### Computed minimum direct gaps for a set of crystals of four elements

Here we look at 8 crystals of four elements. Their minimum direct gaps, as listed below, are results of calculations with optB88-vdW, performed in VASP 6.6.1. The crystal structures used here had previously been relaxed with r2SCAN+rVV10. The column of mean atomic masses requires no calculation of this kind, since it is determined by the formula alone.

```
crystal       structure  minimum direct gap (eV)  mean atomic mass (u)
HfTi2GeO8          Pmm2                      2.2                  39.6
HfTa2GeO8          Pmm2                      1.3                  61.8
GeSnSeS          P2_1/m                      1.0                  75.6
Sc3BiTe2Se4          Cm                      0.9                  91.5
WMo3Te7Se          P3m1                      0.8                 120.3
Sn3Bi6Te11Se         Cm                      0.5                 147.3
BiSb3Te2Se4          Cm                      0.4                 114.5
Sn3Sb6Te11Se         Cm                      0.3                 122.3
```

The minimum direct gap ranges from 0.3 eV for Sn3Sb6Te11Se to 2.2 eV for HfTi2GeO8. In most cases, a crystal whose minimum direct gap is larger has a mean atomic mass that is lower. The tendency does not hold for every pair. Compare WMo3Te7Se and BiSb3Te2Se4: WMo3Te7Se has the larger minimum direct gap (0.8 eV against 0.4 eV), while its mean atomic mass is higher (120.3 u against 114.5 u). It is useful to divide the table into two groups. For the 3 crystals that contain germanium, the mean minimum direct gap is 1.5 eV. For the other crystals it is 0.6 eV.